For 16 niobium vacancies, outward shift of the neighbours and maximum shift of a host atom were calculated with PET-MAD-S 1.6 using UPET. The results are given below.

```
crystal,crystal structure,defect,mean outward shift of neighbours (Å),max. shift of a host atom (Å)
Nb3Ga,Pm-3n,"Nb vacancy, cell of 31 atoms",0.00,0.16
Nb5Si3,P6_3/mcm,"Nb vacancy (8-fold site), cell of 31 atoms",-0.10,0.11
NbP,I4_1md,"Nb vacancy, cell of 35 atoms",-0.04,0.07
Nb3Si,Pm-3n,"Nb vacancy, cell of 31 atoms",0.01,0.18
TiNbRu2,Heusler,"Nb vacancy, cell of 31 atoms",0.04,0.11
Nb,bcc,"Nb vacancy, cell of 31 atoms",-0.09,0.09
YNbSi4,Amm2,"Nb vacancy, cell of 29 atoms",-0.12,0.15
NbW3,P4/mmm,"Nb vacancy, cell of 31 atoms",-0.03,0.04
HfNbCN,P4/mmm,"Nb vacancy, cell of 31 atoms",0.04,0.07
HfTiNb2Si4,R3m,"Nb vacancy (site 1 of 2), cell of 31 atoms",-0.31,0.34
NbSnS2,P6_3/mmc,"Nb vacancy, cell of 31 atoms",-0.01,0.17
TaNb5C6,P-6,"Nb vacancy (site 1 of 4), cell of 35 atoms",0.30,0.30
Hf3Nb5N8,Pmm2,"Nb vacancy (site 3 of 4), cell of 31 atoms",0.07,0.09
HfNb2CN2,P-3m1,"Nb vacancy, cell of 23 atoms",0.03,0.13
NbVC,P3m1,"Nb vacancy, cell of 26 atoms",0.05,0.06
NbN,NiAs type,"Nb vacancy, cell of 35 atoms",0.10,0.11
```

Sorting the entries by outward shift of the neighbours does not produce any recognizable order in maximum shift of a host atom. The 4 crystals that contain silicon have a mean outward shift of the neighbours of -0.13 Å. The others have a mean of 0.04 Å. The largest outward shift of the neighbours in the table belongs to the Nb vacancy in TaNb5C6 (0.30 Å), the smallest to the Nb vacancy in HfTiNb2Si4 (-0.31 Å).